**Band gap and effective hole mass across crystals that contain arsenic**

Below are 11 crystals that contain arsenic with their band gap and effective hole mass, calculated with PBE+D4 using CP2K. The mean atomic mass is not a calculated result. It follows from the formula.

```
crystal	mean atomic mass (u)	band gap (eV)	hole mass (mₑ)
In5AsP4 (I-4m2)	77.3	0.33	0.1
AlGa2SbAs2 (Imm2)	73.0	0.44	0.1
Al2InSb2As (P3m1)	81.2	0.32	0.1
AlGa2As2P (I-4m2)	57.9	1.29	0.2
Al3GaSb2AsP (Pm)	62.5	0.34	0.2
Al2Ga2As3P (Cm)	56.1	1.06	0.2
Al2SbAs (P-4m2)	62.7	0.83	0.2
Al3SbAs2 (I-4m2)	58.8	1.20	0.2
Al2SbAs (P3m1)	62.7	0.34	0.2
Al3AsP2 (I-4m2)	36.3	1.53	0.3
Al4SbAs2P (Pmm2)	51.3	0.71	0.3
```

By band gap, Al3AsP2 comes out on top with 1.53 eV and Al2InSb2As at the bottom with 0.32 eV. The band gap mostly goes down as the mean atomic mass goes up. Al3SbAs2 and Al4SbAs2P run the other way. The mean atomic mass of Al3SbAs2, at 58.8 u, is higher than the 51.3 u of Al4SbAs2P, yet the band gap of Al3SbAs2 is larger, at 1.20 eV against 0.71 eV. In the table, 7 crystals contain antimony. Their mean band gap is 0.60 eV, compared with 1.05 eV for the rest. Al3GaSb2AsP and Al2SbAs (P-4m2) have nearly the same mean atomic mass (62.5 u and 62.7 u) but clearly different band gap (0.34 eV and 0.83 eV).